**Band gap and mean nearest-neighbour distance for crystals of space group Pnma**

Calculations with r2SCAN in VASP 6.6.1 supplied the band gap and mean nearest-neighbour distance shown here for 8 crystals of space group Pnma. The mean atomic mass needs no calculation beyond the formula itself.

| crystal | band gap (eV) | mean atomic mass (u) | mean nearest-neighbour distance (Å) |
|---|---|---|---|
| BiSeCl | 2.0 | 107.8 | 2.810 |
| Bi2Se3 | 1.3 | 131.0 | 2.769 |
| ZrNiGe | 0.0 | 74.2 | 2.520 |
| VCoSi | 0.0 | 46.0 | 2.316 |
| YCu | 0.0 | 76.2 | 2.733 |
| TiNiSi | 0.0 | 44.9 | 2.385 |
| CoB | 0.0 | 34.9 | 1.951 |
| Ni4B3 | 0.0 | 38.2 | 1.985 |

At 2.810 Å, the mean nearest-neighbour distance of BiSeCl is the largest listed. CoB sits at the other end with 1.951 Å. As a rule, though not always, the entries with a larger mean nearest-neighbour distance also show a higher mean atomic mass. Consider BiSeCl and Bi2Se3. Although the mean nearest-neighbour distance of BiSeCl is larger (2.810 Å against 2.769 Å), its mean atomic mass is lower: 107.8 u against 131.0 u.